### Calculated gap between filled and empty levels and maximum atomic spin moment across point defects in crystals that contain oxygen

In what follows, 8 point defects in crystals that contain oxygen are compared by their gap between filled and empty levels and maximum atomic spin moment, all calculated with SCAN+rVV10 in VASP 6.6.1. Prior to the calculations, r2SCAN was used to relax the crystal structures.

```
crystal    crystal structure                      defect  gap between filled and empty levels (eV)  max. spin moment of an atom (μB)
WO3                   P4/nmm  La-doped, cell of 32 atoms                                     1.021                              0.85
InAgO2                  R-3m  Zn-doped, cell of 28 atoms                                     0.000                              0.09
LaGaO3                  R-3c  Hg-doped, cell of 30 atoms                                     0.000                              0.20
BaTiO3                  Amm2  Mo-doped, cell of 40 atoms                                     0.052                              1.39
ZrO2                  P2_1/c                    6.25% Lu                                     0.000                              0.10
Ba2LaTaO6                R-3  Mo-doped, cell of 40 atoms                                     0.422                              0.78
SiO2                P4_12_12                    12.5% Fe                                     1.152                              3.22
HfO2                  P2_1/c                      25% Cd                                     0.000                              0.50
```

As a rule, the maximum atomic spin moment tends to be larger where the gap between filled and empty levels is larger. Against this tendency, La-doped WO3 has a larger gap between filled and empty levels than Mo-doped BaTiO3 (1.021 eV against 0.052 eV) but a smaller maximum atomic spin moment (0.85 μB against 1.39 μB).